The following table gives calculated distance to the site's neighbours, maximum gap near the Fermi level and substitution energy for 9 point defects in crystals that contain zinc. The calculations used PBE and were carried out in the unnamed plane-wave code.

```
crystal     crystal structure                      defect  mean distance to neighbours (Å)  max. gap near the Fermi level (eV)  substitution energy (eV)
InGaZnO4                  R3m   N-doped, cell of 28 atoms                            2.157                               0.801                       4.9
Zn2Al3InO8                 Cm  Au-doped, cell of 28 atoms                            2.222                               1.261                       4.8
Mg3Zn2O5                 R-3m  In-doped, cell of 40 atoms                            2.205                               1.803                       4.7
ZnSiN2                   P3m1  Ge-doped, cell of 36 atoms                            2.251                               0.678                       3.8
MgZn2O3                  P3m1  In-doped, cell of 36 atoms                            2.113                               0.686                       3.5
MgZnSe2                   R3m  Ag-doped, cell of 28 atoms                            2.649                               1.423                       2.0
MgZn3Cd2O6                 Cm  In-doped, cell of 36 atoms                            2.093                               0.432                      -0.7
Zn2In2CdO6                R3m  Mg-doped, cell of 44 atoms                            2.071                               0.586                      -2.6
Zn3CdO4                    Cm   Y-doped, cell of 32 atoms                            2.168                               0.466                      -4.2
```

Of the crystals listed, In-doped Mg3Zn2O5 has the largest maximum gap near the Fermi level (1.803 eV) and In-doped MgZn3Cd2O6 has the smallest maximum gap near the Fermi level (0.432 eV). In most rows, a higher substitution energy is paired with a larger maximum gap near the Fermi level. Treat this as a tendency, not a rule. A counterexample: N-doped InGaZnO4 (substitution energy 4.9 eV, maximum gap near the Fermi level 0.801 eV) and In-doped Mg3Zn2O5 (substitution energy 4.7 eV, maximum gap near the Fermi level 1.803 eV). The substitution energy of N-doped InGaZnO4 is higher, yet its maximum gap near the Fermi level is smaller. Splitting the table by whether the crystals contain cadmium gives a mean maximum gap near the Fermi level of 0.495 eV for those 3 crystals and 1.109 eV for the rest. The defects are neutral, and their energies are for atoms exchanged with the pure elements.